Table of band gap and maximum atomic spin moment for films that contain oxygen

For 6 films that contain oxygen, I calculated the band gap and maximum atomic spin moment with HSE06 in VASP 6.6.1, and the results are in the table below. For the geometries, I used structures relaxed with r2SCAN.

| crystal | crystal structure | film | band gap (eV) | max. spin moment of an atom (μB) |
|---|---|---|---|---|
| NaNiO2(100) | C2/m | 10.1 Å | 1.8 | 0.92 |
| VO2(001) | P4_2/mnm | 4.2 Å | 1.9 | 0.96 |
| FeHO2(100) | Pmn2_1 | 8.3 Å | 2.6 | 4.26 |
| Ta2CoO6(001) | P4_2/mnm | 4.5 Å | 2.7 | 2.76 |
| NaCoO2(11-20) | R-3m | 4.3 Å | 2.8 | 2.91 |
| MnSeO3(100) | Pnma | 6.0 Å | 3.8 | 4.57 |

Of all the crystals here, MnSeO3(100) has the largest band gap (3.8 eV) and NaNiO2(100) the smallest (1.8 eV). On the whole, the maximum atomic spin moment rises with the band gap in this table. Ta2CoO6(001) doesn't follow this. Its band gap is larger than that of FeHO2(100) (2.7 eV against 2.6 eV), yet its maximum atomic spin moment, 2.76 μB, is smaller than the 4.26 μB of FeHO2(100).